**Crystals of space group R-3 that contain oxygen and their band gaps**

The numbers below are calculated, not measured. They give band gaps for 12 crystals of space group R-3 that contain oxygen, from WC runs in Quantum ESPRESSO. Before these runs, the structures were relaxed with a different method, PBEsol. The mean atomic mass only depends on the formula. It isn't one of the calculated values.

```
crystal    mean atomic mass (u)  band gap (eV)
AgBiO3                    72.97            0.0
AlRuBi2O6                 64.20            0.0
KTaO3                     53.61            4.6
GaInO3                    46.51            1.6
Na2WSnO6                  44.45            2.9
Li2NbOsO6                 39.30            0.0
Li2TaNbO6                 38.37            2.9
Na8HfO6                   30.56            2.6
LiNbO3                    29.57            4.0
MgGeO3                    28.99            3.9
AlGaO3                    28.94            4.0
Li8ZrO6                   16.18            5.0
```

There is a rough inverse trend. A higher mean atomic mass mostly comes with a smaller band gap. It doesn't hold for every pair. KTaO3 has a mean atomic mass of 53.61 u and Na8HfO6 one of 30.56 u. Still, the band gap of KTaO3 (4.6 eV) is larger than that of Na8HfO6 (2.6 eV).